## Minimum direct gaps of crystals that contain lanthanum

The table lists 15 crystals that contain lanthanum together with their minimum direct gaps, as calculated with G0W0@PBE in VASP 6.6.1. For the geometry, we relied on structures relaxed earlier with PBEsol. The mean atomic mass needs no calculation, since the formula fixes it.

```
crystal     structure  minimum direct gap (eV)  mean atomic mass (u)
Cs2NaLaCl6      Fm-3m                     7.75                  64.0
LaCl3          P6_3/m                     7.27                  61.3
LaYSc2O6         P3m1                     5.41                  41.4
SrLaAlO4         I4mm                     5.30                  45.4
Ba2LaTaO6        C2/m                     5.12                  69.1
RbLaTiO4         I4mm                     4.61                  48.0
LaYGa2O6       P4/mmm                     4.52                  46.3
KLaS2            R-3m                     4.40                  60.5
LaTaO4          P-4m2                     3.70                  64.0
LaYO3           P-6m2                     3.54                  55.2
LaScO3          P-6m2                     3.44                  46.4
LaCuC2O6          R-3                     2.99                  32.2
La3BePS4        P-43m                     2.30                  65.0
La2TeS2        I4/mmm                     1.92                  93.9
LaAlInN3         P3m1                     1.05                  53.8
```

The minimum direct gap ranges from 1.05 eV for LaAlInN3 up to 7.75 eV for Cs2NaLaCl6. As far as this table goes, the minimum direct gap and the mean atomic mass look unrelated. Averaged over the 3 crystals that contain sulfur, the minimum direct gap is 2.87 eV. The other crystals average 4.56 eV.